# Crystals of 5 elements compared by density and static permittivity

Below are density and static permittivity of 19 crystals of 5 elements. None of the values is measured. They were computed in VASP 6.6.1 with PBEsol.

\begin{tabular}{lrr}
\hline
crystal & density (g/cm³) & static relative permittivity \\
\hline
NaLi2TaSe3S (Cm) & 3.02 & 4 \\
YScAlInO6 (R3) & 5.42 & 16 \\
Mg3CdTe2SeS (Pmm2) & 3.96 & 9 \\
Y3BiSeSO4 (Amm2) & 6.37 & 49 \\
ZnAlCdAgS4 (I-4) & 4.31 & 9 \\
KBaNbPbO6 (F-43m) & 6.71 & 37 \\
KSrCO3F (P-6m2) & 3.06 & 13 \\
ZrTiSi2N4O2 (P1) & 3.28 & 10 \\
BaSrTiSnO6 (F-43m) & 6.23 & 42 \\
CuAg2C3S3N3 (Cm) & 3.18 & 6 \\
NaLiHfMoO6 (R3) & 5.81 & 42 \\
BaSrTaAlO6 (F-43m) & 7.23 & 24 \\
Sr4Zr2HfTiO12 (P4/m) & 5.99 & 89 \\
BeCu2SiSeS3 (Cm) & 4.14 & 10 \\
Mg2ZnCdSeS3 (Amm2) & 3.62 & 8 \\
BaSrZrSnO6 (F-43m) & 6.26 & 83 \\
ZrTiSnPbO6 (R3m) & 6.99 & 76 \\
KBe2BO3F2 (R32) & 2.40 & 6 \\
BaNaNbSnO6 (F-43m) & 5.90 & 46 \\
\hline
\end{tabular}

The highest static permittivity belongs to Sr4Zr2HfTiO12, at 89. The lowest belongs to NaLi2TaSe3S, at 4. Sorting by static permittivity roughly sorts by density too. The crystals with a higher static permittivity mostly show a higher density. Compare Sr4Zr2HfTiO12 with BaSrTaAlO6. The static permittivity of Sr4Zr2HfTiO12 is higher, at 89 against 24. The density of Sr4Zr2HfTiO12 is lower, at 5.99 g/cm³ against 7.23 g/cm³. This breaks the trend. Split the table by whether the crystals contain zirconium. The 4 that do average 64 in static permittivity. The rest average 21.